# Formation energy and elastic constant C33 for crystals of two elements

This table gives the formation energy and elastic constant C33 of 10 crystals of two elements. The values come from PET-OMAD-S calculations run in UPET 0.3.1.

```json
[
  {"crystal": "VPt (P4/mmm)", "formation energy (eV/atom)": -0.58, "C33 (GPa)": 422.61},
  {"crystal": "Zn2Bi (P6_3/mmc)", "formation energy (eV/atom)": 0.23, "C33 (GPa)": 96.89},
  {"crystal": "TiMo3 (R-3m)", "formation energy (eV/atom)": -0.12, "C33 (GPa)": 279.00},
  {"crystal": "CaSi2 (R-3m)", "formation energy (eV/atom)": -0.43, "C33 (GPa)": 124.85},
  {"crystal": "In3Os (P4_2/mnm)", "formation energy (eV/atom)": 0.04, "C33 (GPa)": 137.58},
  {"crystal": "HgTe (wurtzite)", "formation energy (eV/atom)": -0.13, "C33 (GPa)": 64.72},
  {"crystal": "Li4Au (R-3m)", "formation energy (eV/atom)": -0.15, "C33 (GPa)": 47.35},
  {"crystal": "NbAl5 (P6_322)", "formation energy (eV/atom)": -0.23, "C33 (GPa)": 212.39},
  {"crystal": "Ca5Bi3 (P6_3/mcm)", "formation energy (eV/atom)": -0.90, "C33 (GPa)": 48.77},
  {"crystal": "WPb2 (P6_222)", "formation energy (eV/atom)": 1.04, "C33 (GPa)": 194.21}
]
```

These data show no clear dependence of the formation energy on the elastic constant C33. VPt has the highest elastic constant C33, with 422.61 GPa. Li4Au has the lowest, with 47.35 GPa.